# The effective electron mass and band gap of crystals with the rock-salt structure

We look at 6 crystals with the rock-salt structure in this table. The columns hold the effective electron mass and band gap. Every value was calculated with Quantum ESPRESSO using revPBE+D3(BJ).

```
crystal,electron mass (mₑ),band gap (eV)
AgBr,0.20,0.79
BaO,0.51,2.18
SrO,0.53,3.43
CaO,0.57,3.75
NaBr,0.33,4.51
MgO,0.36,5.01
```

- Start with the extremes. MgO has the largest band gap in the table, at 5.01 eV. AgBr has the smallest, at 0.79 eV.
- Look at the band gap and effective electron mass columns side by side. No clear trend appears in this set.
- Here is a simple series: MgO 5.01 eV, CaO 3.75 eV, SrO 3.43 eV, BaO 2.18 eV. Going down the group, the band gap decreases every time.